A survey of films that contain rubidium: computed mean nearest-neighbour distance, minimum direct gap and surface energy

Calculations with GPAW at the r2SCAN level supply the mean nearest-neighbour distance, minimum direct gap and surface energy of the 6 films that contain rubidium assembled in the table.

```
crystal,crystal structure,film,mean nearest-neighbour distance (Å),minimum direct gap (eV),surface energy (J/m²)
RbF(001),rock salt,17.2 Å,2.79,5.735,0.188
Rb2SiF6(110),Fm-3m,9.2 Å,1.97,7.613,0.206
Rb2S(111),antifluorite,18.1 Å,3.36,2.406,0.174
RbBr(110),rock salt,9.9 Å,3.37,4.480,0.225
Rb2CO3(10-11),P6_3/mcm,4.1 Å,1.80,3.353,0.140
Rb2SnCl6(111),Fm-3m,11.7 Å,2.68,3.263,0.082
```

Taken together, the entries show the surface energy growing with the minimum direct gap in most cases, so that a larger minimum direct gap mostly goes with a higher surface energy. One pair that goes against it is RbF(001) and RbBr(110). Although RbF(001) has the larger minimum direct gap, 5.735 eV compared with 4.480 eV, its surface energy of 0.188 J/m² is lower than the 0.225 J/m² of RbBr(110). Rb2S(111) has the smallest minimum direct gap in the table, 2.406 eV, whereas that of Rb2SiF6(110), 7.613 eV, is the largest.